Crystals of space group Pmc2_1 that contain sulfur, calculated band gap, lattice parameter c, density and volume per atom

The table lists the band gap, lattice parameter c, density and volume per atom of 6 crystals of space group Pmc2_1 that contain sulfur, calculated with PBEsol in Quantum ESPRESSO 7.5.

```
crystal  band gap (eV)  c (Å)  density (g/cm³)  volume per atom (Å³)
Zn2SeS           1.616  6.365            4.848                  20.7
TiVS2            0.000  5.884            4.885                  13.8
Ti2SeS           0.000  6.283            5.443                  15.8
Hg2SeS           0.000  6.945            7.829                  27.2
AgHS             1.018  8.008            4.739                  16.5
LiHS             3.264  7.725            1.457                  15.2
```

Where the band gap is larger, the density is usually lower. The tendency does not hold for Zn2SeS and AgHS. Although Zn2SeS has the larger band gap, 1.616 eV compared with 1.018 eV, its density of 4.848 g/cm³ is higher than the 4.739 g/cm³ of AgHS.

As is usual for PBEsol, the calculated band gaps are expected to be smaller than measured ones.